Band gaps: results for crystals that contain oxygen

We ran PBE calculations in FLEUR MaX-R8.1 for 14 crystals that contain oxygen. The table shows the resulting band gaps. Before the calculations, the structures were relaxed with PBEsol. The column with mean atomic mass needs no calculation. The formula fixes it.

| crystal | structure | mean atomic mass (u) | band gap (eV) |
|---|---|---|---|
| YGaO3 | R32 | 41.33 | 3.3 |
| NaCoO2 | Pmmn | 28.48 | 0.0 |
| La8Se3S5O4 | P1 | 78.62 | 2.2 |
| CuScO2 | P-6m2 | 35.12 | 0.0 |
| SnSiO4 | F-43m | 35.13 | 3.0 |
| SrPbO3 | cubic perovskite | 68.56 | 0.0 |
| GeSn3O8 | Immm | 46.40 | 1.0 |
| BaHf2PbO6 | Pmm2 | 79.75 | 3.6 |
| LuSc2AlO6 | P-6m2 | 38.79 | 3.6 |
| MgZn5O6 | C2 | 37.27 | 1.1 |
| Ca2TiSnO6 | I4/m | 34.27 | 3.2 |
| ZnBeO2 | Pmn2_1 | 26.60 | 2.4 |
| Fe2TeO | R-3m | 63.82 | 0.0 |
| Cd2Co3O5 | I-4m2 | 48.16 | 0.0 |

CuScO2 and SnSiO4 have nearly the same mean atomic mass (35.12 u and 35.13 u). Their band gap differs clearly: 0.0 eV against 3.0 eV. We see no clear link between the mean atomic mass and the band gap here.

The band gaps here come from PBE. They are usually smaller than measured values.